### Computed maximum atomic spin moment, formation energy and volume per atom across crystals of three elements

We report the maximum atomic spin moment, formation energy and volume per atom of 10 crystals of three elements, calculated at the PBE level with VASP. Unlike the other columns, the mean atomic mass comes from the formula alone.

```
crystal            mean atomic mass (u)  max. spin moment of an atom (μB)  formation energy (eV/atom)  volume per atom (Å³)
LaRu3Pb2 (P6/mmm)                 142.8                               0.4                       0.238                  21.5
Lu4MgNi (F-43m)                   130.5                               0.0                      -0.222                  24.6
CoPtGe3 (Pnma)                     94.4                               0.4                      -0.221                  16.1
GaNi2Sn3 (Fd-3m)                   90.5                               0.0                      -0.026                  18.8
Zr12Mn5Bi (Immm)                   87.7                               0.2                      -0.074                  20.3
LaCrCo4 (Immm)                     71.1                               2.0                       0.109                  14.8
NiMo9Si6 (I-42m)                   68.2                               0.0                      -0.384                  14.1
YNi4B4 (P4_2/nmc)                  40.8                               0.0                      -0.442                   9.9
Cr2Ni3B6 (Amm2)                    31.4                               0.0                      -0.326                   8.0
V2CuO6 (C2/m)                      29.0                               0.6                      -1.926                  12.9
```

Across the set, formation energy spans -1.926 eV/atom (V2CuO6) to 0.238 eV/atom (LaRu3Pb2). Where the formation energy is higher, the mean atomic mass is usually higher too. An exception is LaCrCo4, whose formation energy of 0.109 eV/atom exceeds that of Lu4MgNi (-0.222 eV/atom), yet whose mean atomic mass (71.1 u) is lower than that of Lu4MgNi (130.5 u).